For this numerical experiment the outward shift of the neighbours and maximum shift of a host atom of 8 point defects in crystals that contain chromium were calculated with PET-OMat-S, using UPET 0.3.1, and the results are collected in the following table.

| crystal | crystal structure | defect | mean outward shift of neighbours (Å) | max. shift of a host atom (Å) |
|---|---|---|---|---|
| Cr2CdSe4 | spinel | Cd-on-Cr antisite, cell of 28 atoms | 0.20 | 0.3 |
| NbCrC2 | R-3m | C vacancy, cell of 27 atoms | 0.15 | 0.2 |
| CrInH2O4 | Pm | In vacancy, cell of 31 atoms | 0.13 | 0.3 |
| TaCr3Ag2S8 | R-3m | Cr vacancy, cell of 27 atoms | 0.13 | 0.3 |
| TaCrMo2N4 | P3m1 | Cr vacancy, cell of 31 atoms | 0.05 | 0.1 |
| NaCrSe2 | R-3m | Na vacancy, cell of 27 atoms | 0.01 | 0.1 |
| CrPdO2 | R-3m | Pd vacancy, cell of 27 atoms | 0.00 | 0.1 |
| Cr6InSi | Pm-3 | Si vacancy, cell of 31 atoms | -0.05 | 0.1 |

A general tendency emerges from the data, in that a larger maximum shift of a host atom is usually found in crystals with a larger outward shift of the neighbours. An exception to the trend appears when the C vacancy in NbCrC2 is compared with the In vacancy in CrInH2O4. The outward shift of the neighbours of the C vacancy in NbCrC2, 0.15 Å, is larger than that of the In vacancy in CrInH2O4, 0.13 Å, and still its maximum shift of a host atom is smaller, 0.2 Å against 0.3 Å. The outward shift of the neighbours of the Cd-on-Cr antisite in Cr2CdSe4, 0.20 Å, is the largest in the set, whereas that of the Si vacancy in Cr6InSi, -0.05 Å, is the smallest.